The table lists 9 point defects in crystals that contain sulfur. For each, it gives the maximum shift of a host atom, maximum gap near the Fermi level and outward shift of the neighbours. All values were calculated with r2SCAN+D3(BJ) in VASP.

<table>
<tr><th>crystal</th><th>crystal structure</th><th>defect</th><th>max. shift of a host atom (Å)</th><th>max. gap near the Fermi level (eV)</th><th>mean outward shift of neighbours (Å)</th></tr>
<tr><td>Hf2Sn2Se5S3</td><td>P3m1</td><td>Sn-on-Hf antisite (site 1 of 2), cell of 36 atoms</td><td>0.089</td><td>0.3</td><td>0.04</td></tr>
<tr><td>HfSnS4</td><td>P-3m1</td><td>Sn-on-Hf antisite, cell of 24 atoms</td><td>0.026</td><td>0.4</td><td>0.02</td></tr>
<tr><td>Ga3InS4</td><td>P3m1</td><td>S vacancy (site 4 of 4), cell of 31 atoms</td><td>0.139</td><td>0.6</td><td>−0.14</td></tr>
<tr><td>ZrHf2Se3S3</td><td>P3m1</td><td>Zr-on-Hf antisite (site 1 of 2), cell of 36 atoms</td><td>0.030</td><td>0.9</td><td>0.02</td></tr>
<tr><td>GaIn3Se3S</td><td>P3m1</td><td>Se-on-S antisite, cell of 32 atoms</td><td>0.037</td><td>0.9</td><td>0.03</td></tr>
<tr><td>ZrHf3Se3S5</td><td>Pm</td><td>Se vacancy (site 3 of 3), cell of 35 atoms</td><td>0.371</td><td>1.2</td><td>0.33</td></tr>
<tr><td>HfSeS</td><td>P3m1</td><td>Se vacancy, cell of 26 atoms</td><td>0.305</td><td>1.4</td><td>0.30</td></tr>
<tr><td>Ga4Se3S</td><td>P3m1</td><td>Ga vacancy (site 1 of 8), cell of 47 atoms</td><td>2.221</td><td>1.4</td><td>−0.65</td></tr>
<tr><td>Sn2SeS3</td><td>Cm</td><td>S-on-Se antisite (site 2 of 2), cell of 24 atoms</td><td>0.027</td><td>1.5</td><td>−0.02</td></tr>
</table>

Among these crystals, the Se vacancy in ZrHf3Se3S5 has the largest outward shift of the neighbours. The Ga vacancy in Ga4Se3S has the smallest one. In this set, the outward shift of the neighbours does not follow the maximum gap near the Fermi level in any clear way. Consider the crystals that contain gallium. There are 3 of them. On average their outward shift of the neighbours is −0.25 Å, against 0.12 Å for the others.